# Crystals that contain silicon: shear modulus and elastic constant C44

Calculations with MACE-MPA-0 in MACE 0.3.16 give the shear modulus and elastic constant C44 of 12 crystals that contain silicon, collected in the table below.

```json
[
  {"crystal": "MgCu2SiSe4 (P-3m1)", "shear modulus (GPa)": 12.37, "C44 (GPa)": 4.99},
  {"crystal": "Ru4Si3Pb (R3)", "shear modulus (GPa)": 72.93, "C44 (GPa)": 78.64},
  {"crystal": "Ir7SiGe (P3m1)", "shear modulus (GPa)": 58.08, "C44 (GPa)": 59.42},
  {"crystal": "Ni4Si3Sn (R3)", "shear modulus (GPa)": 25.34, "C44 (GPa)": 11.30},
  {"crystal": "TaNb3SiC3 (P3m1)", "shear modulus (GPa)": 124.74, "C44 (GPa)": 158.92},
  {"crystal": "Cu2Si (P-62m)", "shear modulus (GPa)": 31.97, "C44 (GPa)": 21.32},
  {"crystal": "Zr2HfSiO8 (I-42m)", "shear modulus (GPa)": 30.04, "C44 (GPa)": 3.66},
  {"crystal": "YTaSiGeO8 (I-4m2)", "shear modulus (GPa)": 69.84, "C44 (GPa)": 52.47},
  {"crystal": "ZrCoSi2Ge2 (R3m)", "shear modulus (GPa)": 56.78, "C44 (GPa)": 84.04},
  {"crystal": "Zn3CdSiSnO8 (R3m)", "shear modulus (GPa)": 24.81, "C44 (GPa)": 26.47},
  {"crystal": "Pt3IrSi4 (I4mm)", "shear modulus (GPa)": 68.33, "C44 (GPa)": 74.72},
  {"crystal": "Li2CdSiTe4 (I-4)", "shear modulus (GPa)": 10.29, "C44 (GPa)": 14.70}
]
```

Looking at elastic constant C44 alone, TaNb3SiC3 leads with 158.92 GPa, and Zr2HfSiO8 trails with 3.66 GPa. As a rule, shear modulus and elastic constant C44 rise together in this table. Not every pair fits. With a shear modulus of 30.04 GPa, Zr2HfSiO8 is ahead of Li2CdSiTe4 at 10.29 GPa, but its elastic constant C44 of 3.66 GPa is lower than the 14.70 GPa of Li2CdSiTe4.